Table entries give the Young's modulus and minimum optical phonon frequency for 9 crystals of space group P2_1/m. These values come from PET-MAD-S 1.6 calculations carried out in UPET 0.3.1. Mean atomic masses are taken from the formula of each crystal.

| crystal | Young's modulus (GPa) | min. optical phonon at Γ (cm⁻¹) | mean atomic mass (u) |
|---|---|---|---|
| Cs2HfS3 | 29.2 | 37.04 | 90 |
| ZrHfSi2 | 221.5 | 112.72 | 81 |
| Ba2ZnAsN | 65.0 | 58.20 | 86 |
| ReMoO6 | 222.7 | -45.59 | 47 |
| CaPbF4 | 58.5 | 56.79 | 54 |
| HfTaSi2 | 267.0 | 113.66 | 104 |
| Ge2SnN4 | 157.4 | 78.77 | 46 |
| ZrVSi2 | 244.3 | 158.87 | 50 |
| NbWSi4 | 366.5 | 144.82 | 65 |

The Young's modulus ranges from 29.2 GPa for Cs2HfS3 to 366.5 GPa for NbWSi4. In general, the Young's modulus rises with the minimum optical phonon frequency, though not in every case. The tendency does not hold for Ba2ZnAsN and ReMoO6. Of the two, Ba2ZnAsN has the higher minimum optical phonon frequency, at 58.20 cm⁻¹ compared with -45.59 cm⁻¹. Its Young's modulus, however, is lower: 65.0 GPa compared with 222.7 GPa. The 4 crystals that contain silicon have a mean Young's modulus of 274.8 GPa. For the others, the mean is 106.6 GPa. In this table, an imaginary frequency is written as a negative one. Any negative entry therefore signals an instability of the structure in this form.